What follows are the calculated minimum direct gaps of 7 crystals of space group I-4m2. The method was WC, and the program was FLEUR. The crystal structures were relaxed beforehand with PBEsol. The calculations did not produce the mean atomic mass. It follows from the formula of each crystal.

| crystal | mean atomic mass (u) | minimum direct gap (eV) |
|---|---|---|
| SiGeO4 | 27.45 | 4.12 |
| MgScSe2I | 70.82 | 1.79 |
| Al2GaP3 | 36.10 | 1.73 |
| Al2GaAs3 | 58.08 | 1.18 |
| Al2GaSb3 | 81.49 | 0.66 |
| Si5Ge | 35.51 | 0.51 |
| Ga3P2N | 47.52 | 0.21 |

- For this set of crystals, the mean atomic mass does not track the minimum direct gap.
- The series Al2GaP3 1.73 eV, Al2GaAs3 1.18 eV, Al2GaSb3 0.66 eV swaps one element for the next one down its group. Each swap lowers the minimum direct gap.
- Split the table in two. The 4 crystals that contain gallium average 0.94 eV in minimum direct gap, and the remaining ones average 2.14 eV.
- The minimum direct gap spans a range from 0.21 eV for Ga3P2N to 4.12 eV for SiGeO4.